Overview of density of states near the Fermi level and maximum atomic spin moment for films with (110) faces that contain silicon

Below are 6 films with (110) faces that contain silicon with their density of states near the Fermi level and maximum atomic spin moment. All values were calculated with LDA in VASP. These calculations start from structures relaxed earlier with PBEsol.

| crystal | crystal structure | film | DOS within 0.2 eV of the Fermi level (states/eV per atom) | max. spin moment of an atom (μB) |
|---|---|---|---|---|
| Mn3Si(110) | Fm-3m | 7.9 Å | 1.4 | 1.7 |
| Fe3Si(110) | Fm-3m | 7.8 Å | 1.0 | 2.5 |
| CoSi(110) | CsCl type | 11.7 Å | 0.8 | 0.4 |
| CoWSi(110) | – | 8 Å, W at the surface | 1.2 | 0.0 |
| MnCdCoSi(110) | P4mm | 5.8 Å | 0.9 | 3.0 |
| CrCo2Si(110) | Heusler | 3.9 Å | 1.4 | 2.1 |

As far as this table goes, knowing the density of states near the Fermi level of a crystal tells you little about its maximum atomic spin moment.